Each row is one of 8 crystals of space group P6_3/mmc that contain oxygen. The columns hold the band gap and lattice parameter a. We calculated them in VASP with SCAN.

```
crystal,band gap (eV),a (Å)
MgO,4.1,3.47
YAuO2,2.9,3.56
KO,2.8,4.30
LiO,2.7,3.10
RbO,2.7,4.57
CsO,2.3,4.85
InCuO2,0.6,3.30
InHgO2,0.0,3.29
```

In this table, the band gap and the lattice parameter a show no clear relation. In the series KO 2.8 eV, RbO 2.7 eV, CsO 2.3 eV, one element moves down its group. The band gap goes down every time.